**Calculated band gaps of crystals of two elements**

The table lists the band gaps of 11 crystals of two elements, calculated with PBE+D3(BJ) in Quantum ESPRESSO 7.5. The crystal structures come from an earlier relaxation with PBE. The mean atomic mass follows directly from each formula.

<table>
<tr><th>crystal</th><th>structure</th><th>mean atomic mass (u)</th><th>band gap (eV)</th></tr>
<tr><td>CdO</td><td>zinc blende</td><td>64</td><td>0.0</td></tr>
<tr><td>InN</td><td>zinc blende</td><td>64</td><td>0.0</td></tr>
<tr><td>LaSb2</td><td>Cmce</td><td>127</td><td>0.0</td></tr>
<tr><td>InP</td><td>zinc blende</td><td>73</td><td>0.4</td></tr>
<tr><td>Mg3P2</td><td>Pn-3m</td><td>27</td><td>1.1</td></tr>
<tr><td>SiC</td><td>zinc blende</td><td>20</td><td>1.4</td></tr>
<tr><td>GaN</td><td>zinc blende</td><td>42</td><td>1.6</td></tr>
<tr><td>AlN</td><td>zinc blende</td><td>20</td><td>3.3</td></tr>
<tr><td>Si3N4</td><td>P6_3/m</td><td>20</td><td>4.3</td></tr>
<tr><td>SiO2</td><td>P4_12_12</td><td>20</td><td>5.5</td></tr>
<tr><td>SiO2</td><td>P3_221</td><td>20</td><td>5.7</td></tr>
</table>

In the series AlN 3.3 eV, GaN 1.6 eV, InN 0.0 eV, one element moves down its group and the band gap falls at each step. A larger band gap tends to go with a lower mean atomic mass.

One exception is InP. Its band gap is larger than that of CdO, 0.4 eV against 0.0 eV, but its mean atomic mass is higher, 73 u against 64 u. The 4 crystals that contain silicon have a mean band gap of 4.2 eV, the others one of 0.9 eV.